The following values of the volume per atom, minimum optical phonon frequency and electronic permittivity refer to 9 crystals of space group Pmmm and were obtained from PBEsol calculations performed with VASP 6.6.1. While the other quantities are calculated, the mean atomic mass is fixed by the chemical formula.

```
crystal    volume per atom (Å³)  min. optical phonon at Γ (cm⁻¹)  electronic relative permittivity  mean atomic mass (u)
CsCdI2Br                   37.7                               16                               4.6                   116
RbMgHBr2                   23.9                               71                               3.4                    54
KMgHBr2                    22.8                               69                               3.4                    45
Mg3ZnF8                    11.1                               66                               2.1                    24
TaSbO5                     13.8                             -111                               5.0                    55
Zr2SiSnO8                  11.5                             -117                               4.7                    38
TiSi2SnO8                   9.6                               17                               4.8                    29
ZrSiO4                     10.5                             -256                               4.7                    31
HfSi2GeO8                   9.5                               91                               4.2                    36
```

The electronic permittivity and the minimum optical phonon frequency tend to move in opposite directions: where the electronic permittivity is higher, the minimum optical phonon frequency is mostly lower. An exception is HfSi2GeO8 compared with Mg3ZnF8: its electronic permittivity is higher, 4.2 against 2.1, yet its minimum optical phonon frequency, 91 cm⁻¹, is higher than the 66 cm⁻¹ of Mg3ZnF8. Of the crystals listed, 5 contain oxygen. Their minimum optical phonon frequency averages -75 cm⁻¹, while the remaining crystals average 56 cm⁻¹. The minimum optical phonon frequency ranges from -256 cm⁻¹ for ZrSiO4 to 91 cm⁻¹ for HfSi2GeO8.

The phonon frequencies are listed in the table. By convention, an imaginary frequency is given as a negative number, and any such frequency shows that the structure is unstable in this form.